The following table holds the mean nearest-neighbour distance and bulk modulus of 9 crystals that contain tin. Each value was obtained from a PBE calculation in VASP.

<table>
<tr><th>crystal</th><th>structure</th><th>mean nearest-neighbour distance (Å)</th><th>bulk modulus (GPa)</th></tr>
<tr><td>Li2Y2MgSn</td><td>P-6m2</td><td>2.945</td><td>42</td></tr>
<tr><td>Li2LaSn</td><td>Heusler</td><td>3.044</td><td>44</td></tr>
<tr><td>Sn4TeSe3</td><td>Pm-3m</td><td>3.075</td><td>48</td></tr>
<tr><td>SiSn</td><td>Pmma</td><td>2.541</td><td>54</td></tr>
<tr><td>Mg3SnPb2Se6</td><td>C2/m</td><td>2.859</td><td>54</td></tr>
<tr><td>Si2Sn</td><td>P-3m1</td><td>2.432</td><td>63</td></tr>
<tr><td>CuAuSn2</td><td>P-3m1</td><td>2.719</td><td>76</td></tr>
<tr><td>Si4Ge3Sn</td><td>Pm-3m</td><td>2.680</td><td>77</td></tr>
<tr><td>ScSn3N4</td><td>Pm-3m</td><td>2.403</td><td>145</td></tr>
</table>

At 3.075 Å, the mean nearest-neighbour distance of Sn4TeSe3 is the largest in the table. At the other end stands ScSn3N4, with 2.403 Å. Crystals with a larger mean nearest-neighbour distance tend to have a lower bulk modulus. One exception is Sn4TeSe3. Its mean nearest-neighbour distance of 3.075 Å exceeds the 2.945 Å of Li2Y2MgSn, but its bulk modulus (48 GPa) is higher than that of Li2Y2MgSn (42 GPa).